Results for crystals of space group Imma: shear modulus, maximum zone-centre phonon frequency without LO shift, volume per atom and bulk modulus

The table lists the shear modulus, maximum zone-centre phonon frequency without LO shift, volume per atom and bulk modulus of 18 crystals of space group Imma, calculated with MACE-MPA-0 in MACE 0.3.16.

```
crystal	shear modulus (GPa)	max. phonon at Γ, no LO shift (cm⁻¹)	volume per atom (Å³)	bulk modulus (GPa)
LiPTeO6	94	914	11.938	134.23
ZnCdSb2O7	81	825	12.452	147.14
MgSi2O4	41	755	10.928	98.21
YAlO3	82	743	10.420	178.87
Zr2SiN4	71	660	11.993	182.34
ZnAlInO4	74	622	11.520	159.77
ScInCdO4	47	579	13.949	129.36
MnCdGeO4	50	577	12.657	130.25
TiNbN2	120	575	10.231	283.30
ZnCdSnO4	50	562	13.323	125.04
TiMoN	91	520	12.158	223.57
AlCuPt	54	427	13.678	169.95
ZrCrAgS4	22	347	20.832	77.33
TiSnS4	24	322	22.179	45.99
NbVMn	80	274	14.408	219.94
LuGaPb	16	202	25.259	38.14
GeSnSe4	16	195	25.863	32.91
LaMnFe	17	176	17.806	77.25
```

In most cases, where the shear modulus is higher, the bulk modulus is higher too. LiPTeO6 and Zr2SiN4 depart from this pattern. The shear modulus is higher for LiPTeO6 (94 GPa) than for Zr2SiN4 (71 GPa), yet the bulk modulus of LiPTeO6, at 134.23 GPa, is lower than the 182.34 GPa found for Zr2SiN4. The 3 crystals that contain nitrogen have a mean shear modulus of 94 GPa, the others one of 50 GPa.

Some of these crystals exist only on paper, and calculations of this kind do not reveal which of them can be made.